Below are calculated density of states near the Fermi level and net spin moment per atom for 7 crystals of the NiAs type. The method throughout is rSCAN, and the code is VASP 6.6.1. Keep in mind that the geometries were taken from an r2SCAN relaxation done beforehand.

```
crystal  DOS within 0.2 eV of the Fermi level (states/eV per atom)  net moment per atom (μB)
CoCu                                                         0.536                       0.9
CoRu                                                         1.198                       1.1
CoNi                                                         0.991                       1.2
MnP                                                          0.553                       1.5
MnAs                                                         0.412                       1.8
MnSb                                                         0.407                       1.9
MnBi                                                         0.365                       2.0
```

Where the density of states near the Fermi level is higher, the net spin moment per atom is usually smaller. Take CoNi (density of states near the Fermi level 0.991 states/eV per atom, net spin moment per atom 1.2 μB) and CoCu (density of states near the Fermi level 0.536 states/eV per atom, net spin moment per atom 0.9 μB). The first has the higher density of states near the Fermi level, but its net spin moment per atom is larger, which goes against the trend. Averaged over the 4 crystals that contain manganese, the density of states near the Fermi level is 0.434 states/eV per atom, compared with 0.908 states/eV per atom for the remaining ones.